**Table of band gap, mean nearest-neighbour distance and surface energy for films with (11-20) faces**

Listed here are 13 films with (11-20) faces with their band gap, mean nearest-neighbour distance and surface energy. The values come from calculations with PBE, run in VASP.

| crystal | crystal structure | film | band gap (eV) | mean nearest-neighbour distance (Å) | surface energy (J/m²) |
|---|---|---|---|---|---|
| Cu2Au(11-20) | CdI2 type | 4.2 Å | 0.0 | 2.5333 | 1.14 |
| EuAl2Si2(11-20) | P-3m1 | 8.4 Å | 0.0 | 2.5899 | 0.94 |
| InAuSn(11-20) | P3m1 | 7.5 Å | 0.0 | 2.7843 | 0.42 |
| NiPdGe(11-20) | P3m1 | 8.1 Å | 0.0 | 2.4206 | 1.11 |
| Mg4SiGe(11-20) | R-3m | 4.5 Å | 0.4 | 2.6969 | 0.71 |
| Zn2CdO3(11-20) | P3m1 | 10.1 Å | 0.8 | 1.9884 | 0.63 |
| Sn2Pb3SeS4(11-20) | R3m | 8.5 Å | 1.1 | 2.7137 | 0.18 |
| Al2In3As4P(11-20) | R3m | 8.4 Å | 1.2 | 2.5311 | 0.47 |
| ZnCdHgSe3(11-20) | P3m1 | 6.4 Å | 1.2 | 2.5423 | 0.22 |
| NaSbSeS(11-20) | R3m | 8.1 Å | 1.5 | 2.5860 | 0.19 |
| Ga5As3P2(11-20) | R3m | 4.0 Å | 1.7 | 2.3648 | 0.47 |
| ZnCd2Te3(11-20) | P3m1 | 4.6 Å | 2.0 | 2.6970 | 0.15 |
| ZnTe(11-20) | wurtzite | 6.5 Å | 2.1 | 2.6192 | 0.22 |

In most cases, a crystal whose surface energy is higher has a smaller band gap. Against the trend, Ga5As3P2(11-20) combines a higher surface energy than Sn2Pb3SeS4(11-20) (0.47 J/m² versus 0.18 J/m²) with a larger band gap (1.7 eV versus 1.1 eV). Likewise, Zn2CdO3(11-20) has a higher surface energy than InAuSn(11-20) (0.63 J/m² compared with 0.42 J/m²), while its band gap is larger, at 0.8 eV against 0.0 eV.